Sheets that contain sulfur and their calculated effective electron mass and effective hole mass

Listed below are the effective electron mass and effective hole mass of 8 sheets that contain sulfur. The values were calculated with CP2K 2026.2 at the PBE level. The crystal structures were not relaxed in these calculations but taken from a prior relaxation with PBE+D3(BJ).

| crystal | form | electron mass (mₑ) | hole mass (mₑ) |
|---|---|---|---|
| ZrHf3Se7S | single layer | 0.30 | 0.18 |
| ZrHf3Se4S4 | 2 layers | 0.36 | 0.21 |
| Hf2SnSe3S3 | 2 layers | 0.37 | 0.23 |
| HfSeS | 2 layers | 0.39 | 0.20 |
| W2SeS3 | single layer | 0.39 | 0.43 |
| Ta2BiPS4O4 | 2 layers | 0.66 | 3.22 |
| HfPt2S6 | 2 layers | 0.91 | 2.66 |
| PtSnSe2S2 | 3 layers | 0.93 | 0.71 |

As a general tendency, crystals whose effective hole mass is larger also have a larger effective electron mass. An exception is provided by Ta2BiPS4O4 and PtSnSe2S2: Ta2BiPS4O4 has the larger effective hole mass (3.22 mₑ against 0.71 mₑ), yet its effective electron mass is smaller (0.66 mₑ against 0.93 mₑ). The largest effective hole mass is found for Ta2BiPS4O4 (3.22 mₑ), the smallest for ZrHf3Se7S (0.18 mₑ).